**Poisson's ratio, phonon-limited resistivity at 300 K, electron mean free path at 300 K and maximum zone-centre phonon frequency without LO shift for a set of crystals of four elements**

The table lists the Poisson's ratio, phonon-limited resistivity at 300 K, electron mean free path at 300 K and maximum zone-centre phonon frequency without LO shift of 11 crystals of four elements. All values were calculated with PBEsol in the unnamed code.

```
crystal     structure  Poisson's ratio  resistivity from phonons at 300 K (μΩ cm)  electron mean free path at 300 K (nm)  max. phonon at Γ, no LO shift (cm⁻¹)
Sr2NiCuSb2      P-6m2            0.267                                      25.08                                     10                                   216
ZrTaV2Ge2        P4mm            0.339                                      25.77                                      7                                   327
TiTaNb2C4       I-4m2            0.209                                      18.38                                      5                                   662
TiNbSi2Ge2       F222            0.201                                      13.63                                     17                                   378
ZrHf2VN4         P3m1            0.280                                      64.67                                      2                                   658
HfTi2NiSi4         Pm            0.311                                      84.04                                      3                                   464
TaWMoN3            R3            0.274                                      25.50                                      3                                   561
TiAlNiRu         P4mm            0.290                                      20.24                                     16                                   411
TiAlMo2C2    P6_3/mmc            0.251                                      44.34                                      4                                   726
ZrHfAlN3         I4mm            0.207                                      17.77                                      8                                   650
TaNbMoC2          R3m            0.278                                      23.47                                      4                                   646
```

Where the phonon-limited resistivity at 300 K was higher, the Poisson's ratio was mostly higher too. TiAlMo2C2 and TiAlNiRu did not fit this. The phonon-limited resistivity at 300 K of TiAlMo2C2 was higher (44.34 μΩ cm against 20.24 μΩ cm), but its Poisson's ratio, 0.251, was lower than the 0.290 of TiAlNiRu.

Some of the crystals listed here exist only on paper. The calculations did not establish whether each of them can be made.